For each of the 15 crystals of three elements below, the shear modulus, mean nearest-neighbour distance and elastic constant C11 were calculated with MACE-MPA-0, using MACE 0.3.16.

```json
[
  {"crystal": "HfTi2C3", "structure": "P-3m1", "shear modulus (GPa)": 190, "mean nearest-neighbour distance (Å)": 2.21, "C11 (GPa)": 488.6},
  {"crystal": "NiPtRh6", "structure": "P-6m2", "shear modulus (GPa)": 97, "mean nearest-neighbour distance (Å)": 2.68, "C11 (GPa)": 434.7},
  {"crystal": "NiCuIr", "structure": "P3m1", "shear modulus (GPa)": 96, "mean nearest-neighbour distance (Å)": 2.54, "C11 (GPa)": 399.8},
  {"crystal": "Hf4CN", "structure": "I-4m2", "shear modulus (GPa)": 91, "mean nearest-neighbour distance (Å)": 2.22, "C11 (GPa)": 321.9},
  {"crystal": "Nb2Si3C5", "structure": "R3m", "shear modulus (GPa)": 38, "mean nearest-neighbour distance (Å)": 1.96, "C11 (GPa)": 296.2},
  {"crystal": "B5P4N", "structure": "R3m", "shear modulus (GPa)": 88, "mean nearest-neighbour distance (Å)": 1.84, "C11 (GPa)": 295.9},
  {"crystal": "InNi6Sn", "structure": "P-6m2", "shear modulus (GPa)": 63, "mean nearest-neighbour distance (Å)": 2.56, "C11 (GPa)": 241.1},
  {"crystal": "NbVO4", "structure": "P-42_1m", "shear modulus (GPa)": 80, "mean nearest-neighbour distance (Å)": 1.99, "C11 (GPa)": 235.5},
  {"crystal": "Ti3Al2Cu2", "structure": "I4mm", "shear modulus (GPa)": 60, "mean nearest-neighbour distance (Å)": 2.64, "C11 (GPa)": 181.7},
  {"crystal": "Nb2Al3Co3", "structure": "P-4m2", "shear modulus (GPa)": 45, "mean nearest-neighbour distance (Å)": 2.65, "C11 (GPa)": 172.8},
  {"crystal": "Ni3Ag3Sb2", "structure": "P4mm", "shear modulus (GPa)": 21, "mean nearest-neighbour distance (Å)": 2.70, "C11 (GPa)": 136.8},
  {"crystal": "La3Au3As4", "structure": "I-43d", "shear modulus (GPa)": 24, "mean nearest-neighbour distance (Å)": 2.84, "C11 (GPa)": 107.5},
  {"crystal": "In5SbAs4", "structure": "I-4m2", "shear modulus (GPa)": 19, "mean nearest-neighbour distance (Å)": 2.71, "C11 (GPa)": 80.8},
  {"crystal": "KDyTe2", "structure": "R-3m", "shear modulus (GPa)": 17, "mean nearest-neighbour distance (Å)": 3.22, "C11 (GPa)": 56.6},
  {"crystal": "Rb5Sr2As3", "structure": "I4/mmm", "shear modulus (GPa)": 10, "mean nearest-neighbour distance (Å)": 3.47, "C11 (GPa)": 31.7}
]
```

Crystals with a higher shear modulus generally have a higher elastic constant C11 as well, though not without exception. NbVO4 and Nb2Si3C5 run against this trend. The shear modulus of NbVO4 is higher (80 GPa versus 38 GPa), while its elastic constant C11 is lower (235.5 GPa versus 296.2 GPa). In terms of elastic constant C11, HfTi2C3 comes top with 488.6 GPa and Rb5Sr2As3 bottom with 31.7 GPa.